### Point defects in crystals that contain nitrogen: change in volume per atom and distance to the site's neighbours

Below are 13 point defects in crystals that contain nitrogen. Their change in volume per atom and distance to the site's neighbours were calculated with PBE. The program was VASP.

\begin{tabular}{lrrrr}
\hline
crystal & crystal structure & defect & change in volume (\%) & mean distance to neighbours (Å) \\
\hline
AlIn2N3 & P3m1 & S-doped, cell of 36 atoms & 3.7 & 2.478 \\
ScAlN2 & R-3m & 7.14\% Si & 7.1 & 2.463 \\
Y3Sc2AlN6 & P2/m & C-doped, cell of 24 atoms & 0.9 & 2.390 \\
Ga2InN3 & P-3m1 & Pb-doped, cell of 24 atoms & 2.8 & 2.390 \\
Zr2Hf3N5 & R-3m & 6.67\% O & 0.2 & 2.363 \\
NbN & NiAs type & 5.56\% P & 2.8 & 2.354 \\
YSc3Al2N6 & P3m1 & 16.7\% C & 1.9 & 2.326 \\
ZrN & I4/mmm & Sc-doped, +3\% biaxial strain in the (001) plane, cell of 32 atoms & -0.1 & 2.320 \\
Hf2CN & Pm & 16.7\% V & -3.7 & 2.254 \\
HfTi2N3 & P2/m & 16.7\% C & 1.2 & 2.203 \\
ScAl3N4 & Pm-3m & 12.5\% O & 1.3 & 2.173 \\
ZnSiN2 & P3m1 & Ga-doped, cell of 36 atoms & 0.6 & 1.945 \\
Si2GeSn3N8 & Pm & Al-doped, cell of 28 atoms & -3.5 & 1.919 \\
\hline
\end{tabular}

The change in volume per atom ranges from −3.7 % for Hf2CN with 16.7% V to 7.1 % for ScAlN2 with 7.14% Si. The change in volume per atom and the distance to the site's neighbours tend to rise together. There may be exceptions. Not every pair follows the trend. For ScAl3N4 with 12.5% O, the change in volume per atom is 1.3 % and the distance to the site's neighbours is 2.173 Å. For Zr2Hf3N5 with 6.67% O, they are 0.2 % and 2.363 Å. So ScAl3N4 with 12.5% O has the larger change in volume per atom but the smaller distance to the site's neighbours. Split the table into two groups. The 5 crystals that contain aluminium have a mean change in volume per atom of 3.0 %. The rest have a mean of 0.0 %.